Calculated Poisson's ratio, volume per atom, density and bulk modulus of elemental crystals

The following table gives 6 elemental crystals together with their Poisson's ratio, volume per atom, density and bulk modulus, as obtained from vdW-DF2 calculations run in SIESTA 5.4.2.

| crystal | structure | Poisson's ratio | volume per atom (Å³) | density (g/cm³) | bulk modulus (GPa) |
|---|---|---|---|---|---|
| W | bcc | 0.2941 | 16.978 | 17.980 | 282 |
| Ta | bcc | 0.3659 | 19.075 | 15.752 | 183 |
| Si | diamond | 0.1755 | 21.662 | 2.153 | 74 |
| Mg | hcp | 0.2680 | 22.858 | 1.766 | 35 |
| Sr | bcc | 0.2206 | 51.026 | 2.851 | 17 |
| Li | fcc | 0.3319 | 19.155 | 0.602 | 15 |

A larger volume per atom and a lower Poisson's ratio tend to go together in these crystals, even if not every crystal fits the pattern. One exception is worth pointing out: Ta has a larger volume per atom than W (19.075 Å³ against 16.978 Å³), but its Poisson's ratio is higher, 0.3659 compared with 0.2941. The Poisson's ratio ranges from 0.1755 for Si up to 0.3659 for Ta.